The table below gives calculated Young's modulus and bulk modulus for 11 crystals of space group P-3m1, obtained with SevenNet-0 as implemented in SevenNet 0.13.0.

| crystal | Young's modulus (GPa) | bulk modulus (GPa) |
|---|---|---|
| K2TiF6 | 24.1 | 26.60 |
| SrPb2F6 | 68.7 | 60.82 |
| Na2FeCoO4 | 98.8 | 93.86 |
| ZrZn2Cu3 | 81.5 | 121.62 |
| La3TiAl2O9 | 186.8 | 175.14 |
| Al3CoRh2 | 110.4 | 181.66 |
| Be2AlNi3 | 92.3 | 186.06 |
| Ni3PdSi2 | 98.7 | 216.90 |
| Ti2InN3 | 240.0 | 258.68 |
| Fe8CoNi3 | 186.7 | 259.56 |
| Ta2NbC3 | 342.5 | 305.05 |

On the whole, bulk modulus and Young's modulus rise together: where the bulk modulus is higher, the Young's modulus tends to be higher as well. The trend does not hold for Ni3PdSi2 and La3TiAl2O9. Although Ni3PdSi2 has the higher bulk modulus of the two (216.90 GPa versus 175.14 GPa), its Young's modulus of 98.7 GPa is lower than that of La3TiAl2O9 (186.8 GPa). Across the set, Young's modulus ranges from 24.1 GPa for K2TiF6 to 342.5 GPa for Ta2NbC3.